**Effective hole mass and minimum direct gap for a set of crystals of space group Cm**

We computed the effective hole mass and minimum direct gap of 9 crystals of space group Cm with PBE in CP2K 2026.2. The values are listed below. The crystal structures used here had been relaxed beforehand with r2SCAN+D3(BJ). No calculation is needed for the mean atomic mass, which follows from the formula.

```
crystal    mean atomic mass (u)  hole mass (mₑ)  minimum direct gap (eV)
Hf3Se5S                     107            0.26                      0.9
HfSeS                        97            0.30                      1.0
PtSn2Se5S                    95            0.35                      1.1
W3SeS5                       88            0.69                      1.8
WMo2Se3S3                    79            0.81                      1.4
W2MoS6                       73            0.81                      1.1
MgSn5O6                      59            0.79                      1.3
NaHf2HO5                     51            1.52                      3.0
NaZr2HO5                     32            1.59                      3.3
```

The largest effective hole mass in the table belongs to NaZr2HO5, with 1.59 mₑ, and the smallest effective hole mass to Hf3Se5S, with 0.26 mₑ. Looking down the table, one sees that the mean atomic mass mostly runs opposite to the effective hole mass: crystals with a larger effective hole mass usually have a lower mean atomic mass.

WMo2Se3S3 is an exception to this trend: its effective hole mass is larger than that of MgSn5O6 (0.81 mₑ against 0.79 mₑ), yet its mean atomic mass is higher (79 u against 59 u). The mean effective hole mass is 0.54 mₑ for the 6 crystals that contain sulfur and 1.30 mₑ for all other entries.